Calculated with PBE in Quantum ESPRESSO, the change in volume per atom, maximum gap near the Fermi level and distance to the site's neighbours of 8 point defects in crystals that contain nitrogen are collected in the table below.

| crystal | crystal structure | defect | change in volume (%) | max. gap near the Fermi level (eV) | mean distance to neighbours (Å) |
|---|---|---|---|---|---|
| BN | I-4m2 | C-doped, −2% biaxial strain in the (001) plane, cell of 32 atoms | 0.612 | 3.777 | 1.5684 |
| Si3N4 | I-43d | 12.5% O | 1.863 | 3.054 | 1.8278 |
| SiGe5N8 | Pm | O-doped, cell of 28 atoms | 1.810 | 1.666 | 1.9244 |
| Al2InN3 | Cmc2_1 | 5.56% C | 0.954 | 1.327 | 1.9839 |
| Al2GaN3 | P6_3mc | 16.7% C | 1.938 | 1.442 | 2.0235 |
| TaNO | P2_1/c | Mo-doped, cell of 24 atoms | -0.537 | 1.206 | 2.0857 |
| Si2GeN4 | Pm | 25% Sb | 7.979 | 0.734 | 2.0869 |
| GaAlN2 | P3m1 | Pb-doped, cell of 36 atoms | 3.349 | 1.390 | 2.2560 |

By and large, distance to the site's neighbours decreases as maximum gap near the Fermi level increases across these crystals. One exception: Pb-doped GaAlN2 has the larger maximum gap near the Fermi level (1.390 eV against 1.206 eV for Mo-doped TaNO), yet its distance to the site's neighbours (2.2560 Å) is larger than that of Mo-doped TaNO (2.0857 Å). At the top of the maximum gap near the Fermi level range sits C-doped BN with 3.777 eV. At the bottom is Si2GeN4 with 25% Sb with 0.734 eV.